The table lists band gap and mean nearest-neighbour distance for 10 films with (110) faces that contain oxygen. All values are calculated with LDA in SIESTA 5.4.2.

\begin{tabular}{lrrrr}
\hline
crystal & crystal structure & film & band gap (eV) & mean nearest-neighbour distance (Å) \\
\hline
HfSiO4(110) & I4\_1/amd & 4.7 Å & 4.013 & 1.7215 \\
Nb2Sn3O10(110) & – & 7 Å, Nb at the surface & 0.000 & 1.9373 \\
Hf2Sn3O10(110) & – & 7 Å, Hf at the surface & 1.624 & 1.9787 \\
NbO(110) & Pm-3m & 4.0 Å & 0.000 & 1.9829 \\
Zr2Sn3O10(110) & – & 7 Å, Zr at the surface & 1.812 & 1.9950 \\
Mg3Ni2O5(110) & – & 7 Å, Ni at the surface & 0.000 & 2.0049 \\
SnO2(110) & rutile & 10.1 Å & 0.575 & 2.0317 \\
Mg3Zn2O5(110) & – & 7 Å, Zn at the surface & 1.030 & 2.0378 \\
MgO(110) & rock salt & 17.9 Å & 2.242 & 2.0593 \\
MgZnO2(110) & P4/mmm & 10.6 Å & 1.633 & 2.0876 \\
\hline
\end{tabular}

No clear link between band gap and mean nearest-neighbour distance appears here.